## Calculated degree of spin polarisation near the Fermi level and density of states near the Fermi level of elemental crystals

Below are 6 elemental crystals with their degree of spin polarisation near the Fermi level and density of states near the Fermi level. We computed them with LDA, using Elk. Geometries were taken from an earlier relaxation with PBE.

```
crystal  structure  degree of spin polarisation (%)  DOS within 0.2 eV of the Fermi level (states/eV per atom)
Ni             fcc                            79.49                                                      1.791
Co             fcc                            73.62                                                      1.217
Ni             bcc                            64.51                                                      1.876
Co             hcp                            62.36                                                      0.911
Fe             bcc                            44.78                                                      1.009
Mn             bcc                            36.99                                                      2.161
```

Sorted by density of states near the Fermi level, the crystals show no clear pattern in degree of spin polarisation near the Fermi level. The density of states near the Fermi level is highest for Mn, with 2.161 states/eV per atom, and lowest for Co (hcp), with 0.911 states/eV per atom.